### On the maximum shift of a host atom and outward shift of the neighbours of point defects in crystals that contain zinc

Calculations with PET-OMat-S in UPET 0.3.1 provide the maximum shift of a host atom and outward shift of the neighbours of 16 point defects in crystals that contain zinc, which are set out in the table below.

| crystal | crystal structure | defect | max. shift of a host atom (Å) | mean outward shift of neighbours (Å) |
|---|---|---|---|---|
| Zn2CdHgS4 | R3m | Hg vacancy, cell of 31 atoms | 0.183 | −0.16 |
| Zn11Ir2 | I-43m | Ir vacancy, cell of 25 atoms | 0.183 | −0.04 |
| ZnCdO2 | P3m1 | Cd-on-Zn antisite (site 2 of 2), cell of 32 atoms | 0.167 | 0.16 |
| MgZn2CdSe4 | P-42m | Zn vacancy, cell of 31 atoms | 0.112 | −0.06 |
| Zn3Se2S | P3m1 | Zn vacancy (next to 1 S and 3 Se), cell of 23 atoms | 0.080 | −0.06 |
| ZnIr2Si2 | P-3m1 | Ir vacancy, cell of 29 atoms | 0.427 | −0.05 |
| Mg3ZnO4 | Pm-3m | Mg vacancy, cell of 31 atoms | 0.132 | 0.12 |
| La2ZnNiO6 | R-3 | Ni-on-Zn antisite, cell of 40 atoms | 0.068 | −0.06 |
| Mg3Zn2O5 | R-3m | Mg-on-Zn antisite, cell of 40 atoms | 0.026 | −0.03 |
| Zn3SeS2 | R3m | Zn vacancy (site 5 of 6), cell of 35 atoms | 0.174 | −0.04 |
| ZnSe | wurtzite | Zn vacancy, +2% biaxial strain in the (0001) plane, cell of 35 atoms | 0.102 | −0.10 |
| MgZnSe2 | R3m | Zn vacancy, cell of 27 atoms | 0.150 | 0.02 |
| ZnSnSb2 | I-42d | Sb-on-Zn antisite, cell of 32 atoms | 0.277 | 0.27 |
| ZnSiN2 | P3m1 | N-on-Si antisite, cell of 36 atoms | 0.362 | −0.01 |
| Zn2CdSeS2 | P3m1 | S vacancy (next to 1 Cd and 3 Zn), cell of 23 atoms | 0.943 | −0.13 |
| MgZn2CdO4 | Cm | Zn vacancy (site 1 of 2), cell of 31 atoms | 0.309 | 0.20 |

In this table, the maximum shift of a host atom and the outward shift of the neighbours do not appear to be related in any clear way. Within this set, the S vacancy in Zn2CdSeS2 has the largest maximum shift of a host atom, at 0.943 Å, whereas the Mg-on-Zn antisite in Mg3Zn2O5 has the smallest maximum shift of a host atom, at 0.026 Å.